Mean nearest-neighbour distance, band gap, ionisation energy and energy above the bulk of sheets that contain selenium

For 13 sheets that contain selenium, we calculated the mean nearest-neighbour distance, band gap, ionisation energy and energy above the bulk with rev-vdW-DF2, using VASP 6.6.1. The results are collected in the following table.

\begin{tabular}{lrrrrr}
\hline
crystal & form & mean nearest-neighbour distance (Å) & band gap (eV) & ionisation energy (eV) & energy above the bulk (J/m²) \\
\hline
PtSnP2Se6 & 2 layers & 2.30 & 0.8 & 5.551 & 0.259 \\
CrAgP2Se6 & 2 layers & 2.33 & 0.7 & 5.430 & 0.286 \\
AlSe & 3 layers & 2.47 & 1.4 & 5.152 & 0.276 \\
W2Se3S & single layer & 2.48 & 1.6 & 5.429 & 0.353 \\
Hf2TiSe3S3 & single layer & 2.53 & 0.2 & 5.759 & 0.339 \\
MoSe2 & 3 layers & 2.54 & 1.0 & 5.273 & 0.370 \\
WSe2 & single layer & 2.54 & 1.6 & 5.320 & 0.360 \\
Sn3Se4S2 & 2 layers & 2.65 & 0.7 & 6.219 & 0.292 \\
ZrHfSe4 & single layer & 2.68 & 0.5 & 5.706 & 0.339 \\
Sb2Se3 & single layer & 2.73 & 0.8 & 5.398 & 0.467 \\
Ge2Sb2Se5 & single layer & 2.81 & 0.6 & 5.469 & 0.332 \\
Ge2Bi2Se5 & single layer & 2.84 & 0.7 & 5.711 & 0.315 \\
Sb6Te7Se2 & single layer & 2.94 & 0.7 & 5.314 & 0.352 \\
\hline
\end{tabular}

In most cases, the crystal with the higher ionisation energy has the smaller band gap. PtSnP2Se6 and Sb6Te7Se2 go against this tendency. With an ionisation energy of 5.551 eV, PtSnP2Se6 is above Sb6Te7Se2 (5.314 eV), while the band gap of PtSnP2Se6, 0.8 eV, is larger than that of Sb6Te7Se2, 0.7 eV.